Values of distance to the site's neighbours, change in volume per atom and density of states near the Fermi level for a set of point defects in crystals that contain gold

Below are the distance to the site's neighbours, change in volume per atom and density of states near the Fermi level of 15 point defects in crystals that contain gold. None of these numbers comes from experiment. They were all calculated in VASP at the PBEsol level.

```
crystal,crystal structure,defect,mean distance to neighbours (Å),change in volume (%),DOS within 0.4 eV of the Fermi level (states/eV per atom)
SrAu5,P6/mmm,25% Cs,3.54,1.51,0.345
La2AuPt,Amm2,25% Sr,3.14,0.95,0.721
Au5Sb,R32,"P-doped, cell of 24 atoms",2.94,-1.33,0.312
In3Ag12Au,Pmmm,4.17% Cd,2.93,0.52,0.282
Ca3Au3Sb2P,P-6,25% S,2.92,-1.10,0.186
Au4Pt,R-3m,"Pb-doped, cell of 35 atoms",2.91,1.68,0.360
AgAu3,Cu3Au type,"Cd-doped, cell of 32 atoms",2.90,0.47,0.298
InAu2Bi,P-6m2,25% Ag,2.87,-1.41,0.350
HfAu2,I4/mmm,"Al-doped, cell of 27 atoms",2.85,-0.70,0.366
ZnAu5Pt6,P-6m2,6.67% Ag,2.82,-0.14,0.530
AuPt3,Cmmm,8.33% Ag,2.81,0.59,1.015
Li2GaAu,F-43m,"Cd-doped, cell of 32 atoms",2.77,1.83,0.299
Li3Au,Fm-3m,"Mg-doped, cell of 32 atoms",2.76,0.52,0.344
GaAu,Pnma,12.5% Si,2.69,-0.54,0.255
AlGaAu,I-4m2,"12.5% Ag, +4.5% biaxial strain in the (001) plane",2.65,0.24,0.301
```

Now compare change in volume per atom and density of states near the Fermi level. In this table there is no clear relation between them. Compare two groups. Group one: the 4 crystals that contain platinum, with a mean density of states near the Fermi level of 0.656 states/eV per atom. Group two: the rest, with 0.303 states/eV per atom. Which crystal has the highest density of states near the Fermi level? It is AuPt3 with 8.33% Ag, at 1.015 states/eV per atom. The lowest belongs to Ca3Au3Sb2P with 25% S, at 0.186 states/eV per atom.